## Computed maximum gap near the Fermi level and maximum atomic spin moment of selected point defects in crystals that contain bismuth

This table lists the maximum gap near the Fermi level and maximum atomic spin moment of 18 point defects in crystals that contain bismuth, calculated with HSE06 in VASP 6.6.1. The geometries used here were obtained from an earlier relaxation with PBE.

| crystal | crystal structure | defect | max. gap near the Fermi level (eV) | max. spin moment of an atom (μB) |
|---|---|---|---|---|
| BiFeO3 | R3c | La-doped, cell of 30 atoms | 2.54 | 4.166 |
| LaFe2BiO6 | R3 | Co-doped, cell of 30 atoms | 2.21 | 4.129 |
| CrBiO3 | R32 | O vacancy (2-fold site), cell of 29 atoms | 0.95 | 2.986 |
| TiMoBi2O8 | C2 | Ti-on-Bi antisite (site 2 of 2), cell of 24 atoms | 1.56 | 0.733 |
| NbSi2BiO8 | I-4m2 | V-doped, cell of 36 atoms | 0.68 | 0.518 |
| LuBi2ClO4 | P4/mmm | Bi interstitial, cell of 33 atoms | 0.37 | 0.489 |
| Cs2BiSbO4 | C2 | 25% N | 1.39 | 0.351 |
| LaBiI6 | – | Bi vacancy, sheet, cell of 31 atoms | 1.79 | 0.334 |
| K2AgBi | Cmcm | 25% Ge | 0.66 | 0.252 |
| Bi2Te3 | – | Bi-on-Te antisite (6-fold site), sheet, cell of 35 atoms | 0.73 | 0.237 |
| TlBiTe2 | R-3m | Zn-doped, cell of 28 atoms | 0.28 | 0.186 |
| AgBiP2Se6 | – | P-on-Se antisite (3-fold site), sheet, cell of 30 atoms | 1.33 | 0.183 |
| BiSeI | Pnma | Pb-doped, cell of 24 atoms | 1.76 | 0.155 |
| BiSbTe3 | – | 12.5% Si, sheet | 0.46 | 0.155 |
| NaBiTeSe | P3m1 | Pb-doped, cell of 32 atoms | 1.12 | 0.114 |
| KBiS2 | R-3m | Cl-doped, cell of 28 atoms | 1.66 | 0.070 |
| AgBiP2S6 | – | Si-doped, sheet, cell of 30 atoms | 2.22 | 0.060 |
| BiSbTe2Se | – | 14.3% Zn, sheet | 1.06 | 0.040 |

Values of the maximum atomic spin moment lie between 0.040 μB, for BiSbTe2Se with 14.3% Zn, and 4.166 μB, for La-doped BiFeO3. The values of the maximum atomic spin moment and of the maximum gap near the Fermi level appear unrelated across these crystals. Zn-doped TlBiTe2 and the P-on-Se antisite in AgBiP2Se6 differ little in the maximum atomic spin moment, at 0.186 μB and 0.183 μB, but their maximum gap near the Fermi level, 0.28 eV and 1.33 eV, is distinctly different.